Using VASP 6.6.1 at the PBEsol level, we calculated the density, formation energy and volume per atom of 10 crystals that contain gallium. The table summarizes the results. The mean atomic mass is not a calculated result but follows from the chemical formula.

| crystal | mean atomic mass (u) | density (g/cm³) | formation energy (eV/atom) | volume per atom (Å³) |
|---|---|---|---|---|
| GaIn4Sb3As2 (Cm) | 104 | 5.6 | -0.119 | 30.750 |
| AlGaAg2Te4 (I-4) | 103 | 5.7 | -0.260 | 29.867 |
| AlGaInAs3 (Imm2) | 73 | 4.9 | -0.297 | 24.507 |
| AlGaAsP3 (P3m1) | 44 | 3.4 | -0.104 | 21.677 |
| Ga3Pt2 (P-3m1) | 120 | 12.2 | -0.609 | 16.271 |
| AlGa2In3N6 (P31m) | 50 | 6.2 | -0.388 | 13.227 |
| Ga5BP2N4 (P3m1) | 40 | 5.2 | -0.399 | 12.744 |
| GaInSn2O6 (R3) | 52 | 6.8 | -1.553 | 12.643 |
| GaInO3 (P6_3/mmc) | 47 | 6.7 | -1.828 | 11.575 |
| Ga2B2PN3 (Amm2) | 29 | 4.8 | -0.232 | 10.100 |

The volume per atom spans from 10.100 Å³ for Ga2B2PN3 to 30.750 Å³ for GaIn4Sb3As2. In most cases, the mean atomic mass is higher where the volume per atom is larger. The trend does not hold for AlGaAsP3 and GaInSn2O6. Although the volume per atom of AlGaAsP3 is larger (21.677 Å³ versus 12.643 Å³), its mean atomic mass, 44 u, is lower than that of GaInSn2O6, 52 u.